### Computed volume per atom and density of states near the Fermi level of crystals of space group P6_3/mmc

All values in the following table come from LDA calculations in GPAW and give the volume per atom and density of states near the Fermi level of 12 crystals of space group P6_3/mmc.

```
crystal,volume per atom (Å³),DOS within 0.2 eV of the Fermi level (states/eV per atom)
Pt,14.75,1.704
NiSb,19.67,0.665
NbP,18.49,0.487
Hf2S,18.41,0.390
Ga2Re,15.56,0.340
TiGe,20.19,0.251
ReB2,8.80,0.209
CuSiB,11.35,0.158
AuSiB,13.50,0.154
AgSiB,13.40,0.147
Cu3P,11.93,0.078
ScTaN2,10.28,0.025
```

The density of states near the Fermi level and the volume per atom broadly move together here, with a higher density of states near the Fermi level typically paired with a larger volume per atom. The tendency does not hold for Pt and TiGe. Although the density of states near the Fermi level of Pt is higher (1.704 states/eV per atom against 0.251 states/eV per atom), its volume per atom is smaller than that of TiGe (14.75 Å³ against 20.19 Å³). Taken as a group, the 4 crystals that contain boron have a mean volume per atom of 11.76 Å³, the others one of 16.16 Å³.